## Table of mean nearest-neighbour distance, density of states near the Fermi level and density for crystals that contain nickel

The data set covers 16 crystals that contain nickel. Their mean nearest-neighbour distance, density of states near the Fermi level and density are computed values, from r2SCAN+SOC calculations run in the unnamed plane-wave code. Unlike the other columns, the mean atomic mass comes straight from the composition and involves no calculation of the crystal.

\begin{tabular}{lrrrrr}
\hline
crystal & structure & mean atomic mass (u) & mean nearest-neighbour distance (Å) & DOS within 0.2 eV of the Fermi level (states/eV per atom) & density (g/cm³) \\
\hline
AlNi & CsCl type & 43 & 2.4798 & 0.41 & 6.060 \\
HfTi2NiSi4 & Pm & 56 & 2.4121 & 0.54 & 6.088 \\
SrNi2Ge2 & I4/mmm & 70 & 2.5388 & 0.59 & 6.523 \\
NiSe2 & Pnnm & 72 & 2.4373 & 0.59 & 6.708 \\
NiPdSi2 & Pmc2\_1 & 55 & 2.3265 & 0.24 & 6.898 \\
NiTeSe & P3m1 & 88 & 2.4719 & 0.46 & 7.052 \\
Zr2Ni & I4/mcm & 80 & 2.7077 & 0.94 & 7.295 \\
NiGe & Pnma & 66 & 2.3244 & 0.31 & 8.201 \\
In2Ni3Ag & P6/mmm & 86 & 2.5996 & 0.76 & 8.523 \\
In2Ni3Sn & P6/mmm & 87 & 2.6095 & 0.54 & 8.551 \\
In2Ni3Sb & P6/mmm & 88 & 2.6141 & 0.66 & 8.567 \\
NiIrSi2 & Pmc2\_1 & 77 & 2.3257 & 0.30 & 9.723 \\
Ni3Sn & P6\_3/mmc & 74 & 2.5391 & 0.58 & 9.770 \\
Ni3Sb & P6\_3/mmc & 74 & 2.5659 & 0.75 & 9.844 \\
In2Ni3Au & P6/mmm & 100 & 2.5881 & 0.78 & 10.069 \\
Hf2Ni & I4/mcm & 139 & 2.6806 & 0.86 & 13.017 \\
\hline
\end{tabular}

As a rule, though not without exception, a larger mean nearest-neighbour distance is accompanied by a higher density of states near the Fermi level in this set. The trend does not hold for In2Ni3Sn and SrNi2Ge2. Although In2Ni3Sn has the larger mean nearest-neighbour distance of the two (2.6095 Å versus 2.5388 Å), its density of states near the Fermi level of 0.54 states/eV per atom is lower than that of SrNi2Ge2 (0.59 states/eV per atom). Of the crystals listed, NiPdSi2 has the lowest density of states near the Fermi level (0.24 states/eV per atom) and Zr2Ni the highest (0.94 states/eV per atom).